## Comparing density of states near the Fermi level and work function across films with (001) faces that contain oxygen

I calculated the density of states near the Fermi level and work function of 18 films with (001) faces that contain oxygen with PBEsol. The program used was GPAW. The results are collected in the table.

```json
[
  {"crystal": "CoO(001)", "crystal structure": "rock salt", "film": "8.3 Å", "DOS within 0.2 eV of the Fermi level (states/eV per atom)": 1.46, "work function (eV)": 4.39},
  {"crystal": "MnCo2O3(001)", "crystal structure": "–", "film": "12 Å, Mn at the surface", "DOS within 0.2 eV of the Fermi level (states/eV per atom)": 1.17, "work function (eV)": 3.59},
  {"crystal": "MgCo2O3(001)", "crystal structure": "–", "film": "12 Å, Mg at the surface", "DOS within 0.2 eV of the Fermi level (states/eV per atom)": 1.03, "work function (eV)": 2.97},
  {"crystal": "RhO2(001)", "crystal structure": "rutile", "film": "7.7 Å", "DOS within 0.2 eV of the Fermi level (states/eV per atom)": 0.88, "work function (eV)": 5.43},
  {"crystal": "NiO(001)", "crystal structure": "rock salt", "film": "6.1 Å", "DOS within 0.2 eV of the Fermi level (states/eV per atom)": 0.85, "work function (eV)": 4.29},
  {"crystal": "IrO2(001)", "crystal structure": "I4_1/amd", "film": "9.6 Å", "DOS within 0.2 eV of the Fermi level (states/eV per atom)": 0.77, "work function (eV)": 5.03},
  {"crystal": "SrCuO2(001)", "crystal structure": "Cmcm", "film": "5.9 Å", "DOS within 0.2 eV of the Fermi level (states/eV per atom)": 0.72, "work function (eV)": 3.42},
  {"crystal": "Fe2CoO3(001)", "crystal structure": "–", "film": "13 Å, Fe at the surface", "DOS within 0.2 eV of the Fermi level (states/eV per atom)": 0.61, "work function (eV)": 3.94},
  {"crystal": "Ba2IrO4(001)", "crystal structure": "I4/mmm", "film": "13.2 Å", "DOS within 0.2 eV of the Fermi level (states/eV per atom)": 0.52, "work function (eV)": 2.01},
  {"crystal": "MnFeCoO3(001)", "crystal structure": "–", "film": "13 Å, Mn at the surface", "DOS within 0.2 eV of the Fermi level (states/eV per atom)": 0.52, "work function (eV)": 3.41},
  {"crystal": "Mg3Cu2O5(001)", "crystal structure": "–", "film": "10 Å, Cu at the surface", "DOS within 0.2 eV of the Fermi level (states/eV per atom)": 0.49, "work function (eV)": 5.41},
  {"crystal": "Ir2SnO6(001)", "crystal structure": "–", "film": "10 Å, Sn at the surface", "DOS within 0.2 eV of the Fermi level (states/eV per atom)": 0.49, "work function (eV)": 4.76},
  {"crystal": "Ti2WO5(001)", "crystal structure": "–", "film": "10 Å, W at the surface", "DOS within 0.2 eV of the Fermi level (states/eV per atom)": 0.49, "work function (eV)": 4.46},
  {"crystal": "FeCoSnO3(001)", "crystal structure": "–", "film": "13 Å, Sn at the surface", "DOS within 0.2 eV of the Fermi level (states/eV per atom)": 0.43, "work function (eV)": 3.95},
  {"crystal": "NbO2(001)", "crystal structure": "C2/m", "film": "18.9 Å", "DOS within 0.2 eV of the Fermi level (states/eV per atom)": 0.38, "work function (eV)": 2.71},
  {"crystal": "WO2(001)", "crystal structure": "rutile", "film": "4.0 Å", "DOS within 0.2 eV of the Fermi level (states/eV per atom)": 0.28, "work function (eV)": 3.21},
  {"crystal": "Nb2Sn3O10(001)", "crystal structure": "–", "film": "8 Å, Nb at the surface", "DOS within 0.2 eV of the Fermi level (states/eV per atom)": 0.28, "work function (eV)": 3.72},
  {"crystal": "Mg3Ni2O5(001)", "crystal structure": "–", "film": "10 Å, Ni at the surface", "DOS within 0.2 eV of the Fermi level (states/eV per atom)": 0.26, "work function (eV)": 4.60}
]
```

Among these crystals, the work function is largest for RhO2(001), with 5.43 eV. It is smallest for Ba2IrO4(001), with 2.01 eV. Knowing the work function of a crystal in this table does not help much to guess its density of states near the Fermi level. The work function of CoO(001) (4.39 eV) is almost equal to that of Ti2WO5(001) (4.46 eV). Yet the density of states near the Fermi level differs clearly, with 1.46 states/eV per atom for CoO(001) and 0.49 states/eV per atom for Ti2WO5(001).